**Crystals that contain barium compared by band gap, volume per atom and density**

For 8 crystals that contain barium, the band gap, volume per atom and density listed here come from calculations with PBEsol, carried out in GPAW. The mean atomic mass shown alongside follows from the formula alone and is not a calculated result.

```
crystal,structure,mean atomic mass (u),band gap (eV),volume per atom (Å³),density (g/cm³)
BaBiO3,cubic perovskite,79,0.000,16.54,7.916
Ba3SrTa2O9,P-3m1,67,3.406,15.44,7.211
BaCaAu2Si2,Pmm2,105,0.000,24.33,7.139
Ba2NaReO6,Fm-3m,58,1.959,14.13,6.813
BaSrScTaO6,F-43m,55,3.082,13.50,6.726
Ba3Nb2PbO9,P6_3/mmc,63,2.594,16.47,6.380
Ba2SrTi3O9,Pm,43,1.988,12.46,5.774
Ba4Si7Ge,C2,68,0.000,25.16,4.502
```

A near tie in volume per atom (16.54 Å³ for BaBiO3, 16.47 Å³ for Ba3Nb2PbO9) does not carry over to the band gap, which is 0.000 eV for BaBiO3 and 2.594 eV for Ba3Nb2PbO9. The volume per atom and the band gap tend to pull in opposite directions: where the volume per atom is larger, the band gap is usually smaller. Ba3SrTa2O9 and Ba2SrTi3O9 go against the tendency: Ba3SrTa2O9 has the larger volume per atom of the two (15.44 Å³ against 12.46 Å³), while its band gap is larger (3.406 eV against 1.988 eV). Another counterexample comes from Ba3Nb2PbO9 and Ba2NaReO6. Although Ba3Nb2PbO9 has a larger volume per atom (16.47 Å³ versus 14.13 Å³), its band gap is larger than that of Ba2NaReO6, at 2.594 eV against 1.959 eV. Taken as a group, the 3 crystals that contain strontium reach an average band gap of 2.825 eV, whereas the rest average 0.911 eV.